### Table of mean nearest-neighbour distance and density of states near the Fermi level for crystals of two elements

For 10 crystals of two elements, I calculated the mean nearest-neighbour distance and density of states near the Fermi level with WC as implemented in Quantum ESPRESSO 7.5. The results are collected in the following table. Note on the mean atomic mass: it follows from the formula and does not depend on the calculations.

<table>
<tr><th>crystal</th><th>mean nearest-neighbour distance (Å)</th><th>mean atomic mass (u)</th><th>DOS within 0.2 eV of the Fermi level (states/eV per atom)</th></tr>
<tr><td>SiGe (NiAs type)</td><td>2.61</td><td>50</td><td>0.37</td></tr>
<tr><td>YGa2 (P6/mmm)</td><td>2.65</td><td>76</td><td>0.41</td></tr>
<tr><td>InC (P6_3/mmc)</td><td>2.22</td><td>63</td><td>0.45</td></tr>
<tr><td>PtBi (NiAs type)</td><td>2.81</td><td>202</td><td>0.46</td></tr>
<tr><td>AuSn2 (fluorite)</td><td>2.90</td><td>145</td><td>0.54</td></tr>
<tr><td>AlMo3 (Immm)</td><td>2.64</td><td>79</td><td>0.75</td></tr>
<tr><td>Nb3Sn (Cu3Au type)</td><td>2.96</td><td>99</td><td>1.01</td></tr>
<tr><td>AlMo2 (fluorite)</td><td>2.56</td><td>73</td><td>1.23</td></tr>
<tr><td>Ti3Ir (Pm-3n)</td><td>2.55</td><td>84</td><td>1.36</td></tr>
<tr><td>VSe (rock salt)</td><td>2.61</td><td>65</td><td>1.46</td></tr>
</table>

VSe has the highest density of states near the Fermi level in the table, at 1.46 states/eV per atom, while the lowest density of states near the Fermi level, 0.37 states/eV per atom, belongs to SiGe. The densities of states near the Fermi level show no clear dependence on the mean atomic masses in this table.